The mean nearest-neighbour distance, effective electron mass and minimum direct gap of 6 crystals of space group P6_3/mmc were computed with rev-vdW-DF2 in VASP. The table collects the results.

| crystal | mean nearest-neighbour distance (Å) | electron mass (mₑ) | minimum direct gap (eV) |
|---|---|---|---|
| InS | 2.54 | 0.128 | 0.7 |
| GaS | 2.35 | 0.184 | 1.5 |
| BiF5 | 2.00 | 0.691 | 2.0 |
| SbF5 | 1.88 | 0.789 | 3.9 |
| AsF5 | 1.72 | 0.862 | 4.4 |
| PF5 | 1.57 | 0.722 | 7.1 |

The minimum direct gap and the mean nearest-neighbour distance put the crystals in opposite orders throughout. Replacing one element by the next in its group raises the mean nearest-neighbour distance each time: PF5 1.57 Å, AsF5 1.72 Å, SbF5 1.88 Å, BiF5 2.00 Å.